The following table gives calculated electron affinity, surface energy, band gap and ionisation energy for 9 films with (001) faces. The calculations used PBE and were carried out with VASP.

```
crystal	crystal structure	film	electron affinity (eV)	surface energy (J/m²)	band gap (eV)	ionisation energy (eV)
MgSiO3(001)	Pnma	4.8 Å	2.73	1.082	3.283	6.014
TiNbO4(001)	P2_1/c	5.1 Å	4.26	0.884	0.148	4.413
TiO2(001)	rutile	5.9 Å	4.16	0.870	2.717	6.881
BaZrS3(001)	Pnma	3.5 Å	4.08	0.773	0.711	4.792
TaAlO4(001)	C2/m	18.6 Å	3.08	0.719	3.757	6.838
LaNbO4(001)	I4_1/a	14.7 Å	2.99	0.619	3.929	6.919
PbS(001)	rock salt	15.1 Å	3.53	0.192	0.873	4.402
PbF2(001)	Pnma	11.7 Å	2.15	0.164	4.367	6.516
PbTe(001)	rock salt	13.1 Å	3.51	0.141	1.142	4.653
```

The band gap and the ionisation energy broadly increase together: where the band gap is larger, the ionisation energy is usually higher. PbF2(001) and TiO2(001) run against the tendency: with a band gap of 4.367 eV against 2.717 eV, PbF2(001) has the larger band gap, whereas its ionisation energy, 6.516 eV against 6.881 eV, is lower.

LaNbO4(001) shows the highest ionisation energy in the set, 6.919 eV, while PbS(001) shows the lowest, 4.402 eV. Separating the 5 crystals that contain oxygen from the others gives mean values of the ionisation energy of 6.213 eV and 5.091 eV, respectively.